Computed lattice parameters a for a set of crystals of space group Pm-3m that contain chlorine

Calculations with PBEsol in SIESTA provided the lattice parameters a of 9 crystals of space group Pm-3m that contain chlorine, which are presented in the following table. The mean atomic mass is determined by the formula of each crystal and is therefore independent of the calculations.

```json
[
  {"crystal": "Li4I3Cl", "mean atomic mass (u)": 55.5, "a (Å)": 5.780},
  {"crystal": "Li4ClF3", "mean atomic mass (u)": 15.0, "a (Å)": 4.400},
  {"crystal": "Li4ICl3", "mean atomic mass (u)": 32.6, "a (Å)": 5.370},
  {"crystal": "Cs3NaCl4", "mean atomic mass (u)": 70.4, "a (Å)": 6.728},
  {"crystal": "CsNa3Cl4", "mean atomic mass (u)": 43.0, "a (Å)": 6.187},
  {"crystal": "Li4BrCl3", "mean atomic mass (u)": 26.8, "a (Å)": 5.184},
  {"crystal": "K3ClO", "mean atomic mass (u)": 33.7, "a (Å)": 5.104},
  {"crystal": "Li4Cl3F", "mean atomic mass (u)": 19.1, "a (Å)": 4.906},
  {"crystal": "Li4Br3Cl", "mean atomic mass (u)": 37.9, "a (Å)": 5.360}
]
```

Of all entries, Cs3NaCl4 has the largest lattice parameter a and Li4ClF3 the smallest lattice parameter a, at 6.728 Å and 4.400 Å respectively. A positive relation between mean atomic mass and lattice parameter a is apparent. Crystals whose mean atomic mass is higher generally have a larger lattice parameter a, though not in every case. Li4I3Cl and CsNa3Cl4 go against this tendency. Li4I3Cl has the higher mean atomic mass of the two (55.5 u against 43.0 u). Yet its lattice parameter a is smaller: 5.780 Å against 6.187 Å.